C-axis Drude plasma energy and basal-plane product of resistivity and mean free path of crystals of space group P-6m2

Below are 9 crystals of space group P-6m2. Their c-axis Drude plasma energy and basal-plane product of resistivity and mean free path come from calculations with PBEsol in the unnamed code. The mean atomic mass is not a calculated result. It follows from the formula.

| crystal | c-axis Drude plasma energy (eV) | basal-plane product of resistivity and mean free path (×10⁻¹⁶ Ω m²) | mean atomic mass (u) |
|---|---|---|---|
| TiAl | 3.6 | 8.90 | 37.42 |
| TiTaC2 | 6.6 | 20.48 | 63.21 |
| NbWC2 | 2.9 | 8.38 | 75.19 |
| TiWC2 | 3.2 | 10.16 | 63.93 |
| Ti2CN | 5.9 | 21.77 | 30.44 |
| Al3Ni | 6.2 | 9.74 | 34.91 |
| TaNbGe2 | 5.4 | 13.33 | 104.78 |
| ZrNbN2 | 5.4 | 18.26 | 53.04 |
| VMoN2 | 1.2 | 8.19 | 43.73 |

There is a trend in the table. Crystals with a higher c-axis Drude plasma energy tend to have a larger basal-plane product of resistivity and mean free path. An exception is Al3Ni. Its c-axis Drude plasma energy is higher than that of ZrNbN2, at 6.2 eV against 5.4 eV. Its basal-plane product of resistivity and mean free path is smaller, though, at 9.74 ×10⁻¹⁶ Ω m² against 18.26 ×10⁻¹⁶ Ω m².